## Table of outward shift of the neighbours and defect formation energy: point defects in crystals that contain tin

The table below lists the outward shift of the neighbours and defect formation energy of 10 point defects in crystals that contain tin, calculated at the PBEsol level with VASP 6.6.1.

| crystal | crystal structure | defect | mean outward shift of neighbours (Å) | defect formation energy (eV) |
|---|---|---|---|---|
| SnGeSiC | P6_3mc | Sn-on-Si antisite, cell of 32 atoms | 0.19 | 1.378 |
| Si5Ge6Sn | Cm | Sn-on-Si antisite (site 4 of 5), cell of 36 atoms | 0.17 | 0.165 |
| Si4Ge3Sn2C3 | P3m1 | Sn-on-Ge antisite (site 2 of 3), cell of 36 atoms | 0.12 | 1.120 |
| Co3Sn2S2 | R-3m | Sn vacancy (8-fold site), cell of 27 atoms | 0.07 | 2.100 |
| Hf2Sn2SeS7 | Cm | Hf vacancy, cell of 23 atoms | 0.06 | 5.888 |
| CaHfAg2Sn4 | P4/mmm | Ag vacancy (next to 4 Ca and 8 Sn), cell of 31 atoms | -0.01 | 0.302 |
| SnC | zinc blende | C vacancy, cell of 31 atoms | -0.07 | 0.971 |
| SnPb4TeS4 | R3m | S vacancy (site 4 of 4), cell of 29 atoms | -0.09 | 1.976 |
| Sn3PbO8 | Cmmm | O vacancy (site 2 of 3), cell of 23 atoms | -0.12 | 2.538 |
| Ge2Sn5C3 | P3m1 | Ge vacancy (site 1 of 2), cell of 29 atoms | -0.39 | -1.181 |

For this set of crystals, knowing the defect formation energy gives little guide to the outward shift of the neighbours. The defects carry no charge, and the energies quoted assume atoms are exchanged with the pure elements.